**Crystals with the fcc structure: elastic constant C44 and lattice parameter a**

Calculated elastic constant C44 and lattice parameter a for 12 crystals with the fcc structure follow. Method: SevenNet-0, program: SevenNet 0.13.0.

| crystal | C44 (GPa) | a (Å) |
|---|---|---|
| Au | 9.0 | 4.1713 |
| Ag | 21.5 | 4.1673 |
| Ti | 22.3 | 4.1133 |
| Al | 24.0 | 4.0378 |
| Pt | 78.8 | 3.9791 |
| Pd | 72.9 | 3.9552 |
| Ir | 86.8 | 3.8781 |
| Rh | 91.0 | 3.8491 |
| Ru | 11.5 | 3.8208 |
| Cu | 50.5 | 3.6126 |
| Mn | 80.9 | 3.5083 |
| Ni | 116.9 | 3.5046 |

Elastic constant C44 and lattice parameter a tend to move in opposite directions: where elastic constant C44 is higher, lattice parameter a is usually smaller. Compare Pt and Ru: elastic constant C44 is 78.8 GPa and 11.5 GPa, lattice parameter a is 3.9791 Å and 3.8208 Å. So Pt has the higher elastic constant C44 but the larger lattice parameter a.